Below you'll find change in volume per atom and distance to the site's neighbours of 6 point defects in crystals that contain vanadium, as calculated with SevenNet-0+D3(BJ) in SevenNet 0.13.0.

| crystal | crystal structure | defect | change in volume (%) | mean distance to neighbours (Å) |
|---|---|---|---|---|
| VF2 | P4_2/mnm | H-doped, +0.5% biaxial strain in the (001) plane, cell of 24 atoms | -1.21 | 2.034 |
| Na3VO4 | I-42m | Ti-doped, cell of 32 atoms | 0.66 | 1.835 |
| LuVO4 | I4_1/amd | P-doped, cell of 36 atoms | 1.91 | 2.060 |
| Cs2SrV4O12 | P4/mmm | 8.33% F | 2.05 | 1.966 |
| RbVF3 | cubic perovskite | Sn-doped, cell of 40 atoms | 5.15 | 2.294 |
| MgVO2 | C2/m | Sr-doped, cell of 32 atoms | 6.39 | 2.324 |

For H-doped VF2 the change in volume per atom is -1.21 %, the smallest in the set, whereas Sr-doped MgVO2 reaches 6.39 %, the largest. Mostly, the crystals with a larger change in volume per atom also show a larger distance to the site's neighbours. Ti-doped Na3VO4 goes against this: its change in volume per atom is larger than that of H-doped VF2 (0.66 % against -1.21 %), yet its distance to the site's neighbours is smaller, 1.835 Å against 2.034 Å.